**Computed band gaps of crystals of space group Imm2**

Calculations with LDA in VASP were carried out for 7 crystals of space group Imm2. The table lists the resulting band gaps. The mean atomic mass listed was obtained from the formula of each crystal.

```
crystal  band gap (eV)  mean atomic mass (u)
InSb               0.0                118.29
GaSb               0.1                 95.74
InAs               0.1                 94.87
AlP                1.4                 28.98
BeTe               1.7                 68.31
AlN                2.8                 20.49
MgS                3.4                 28.18
```

The upper end of the band gap range was 3.4 eV, for MgS. The lower end was 0.0 eV, for InSb. As a rule, where the mean atomic mass was higher, the band gap was smaller. BeTe and AlP went against this trend. BeTe had the higher mean atomic mass of the two (68.31 u against 28.98 u), yet its band gap was larger: 1.7 eV against 1.4 eV.

With LDA, calculated band gaps were usually underestimated compared with measurement.